Calculated minimum direct gap, volume per atom and Young's modulus for crystals that contain gallium

For 11 crystals that contain gallium I give here the minimum direct gap, volume per atom and Young's modulus. The values come from my own calculations with r2SCAN, run in the unnamed code. Mean atomic masses are taken from the formula of each crystal. They are not calculated results.

```
crystal         structure  mean atomic mass (u)  minimum direct gap (eV)  volume per atom (Å³)  Young's modulus (GPa)
MgGa2O4               R3m                  32.5                    3.310                10.239                  231.3
Sr3TaGa3Si2O14       P321                  40.6                    4.773                13.192                  131.2
GaN             rock salt                  41.9                    3.386                 9.383                  399.4
GaInCu2O4           P-3m1                  47.0                    1.500                12.265                  127.2
Y5GaN6              P-6m2                  49.9                    1.377                16.308                  115.1
Al2GaAs2P            P3m1                  50.8                    1.873                22.030                  120.1
GaIn3O6               R-3                  51.0                    2.070                12.387                  182.1
Ga5AsP4               I-4                  54.7                    2.073                20.715                  137.2
Al3Ga2InAs6          P31m                  65.4                    1.271                23.668                  104.7
GaInAg2Se4            I-4                  89.5                    0.616                26.453                   42.0
AlGa3Sb4            P-4m2                  90.4                    0.693                28.991                   84.8
```

- The Young's modulus ranges from 42.0 GPa for GaInAg2Se4 to 399.4 GPa for GaN.
- I see a general tendency for the Young's modulus to be higher in crystals whose minimum direct gap is larger.
- Sr3TaGa3Si2O14 has a larger minimum direct gap than MgGa2O4 (4.773 eV against 3.310 eV), yet its Young's modulus is lower: 131.2 GPa against 231.3 GPa.

I cannot tell from these calculations whether every one of these crystals can be made. Some are known only on paper.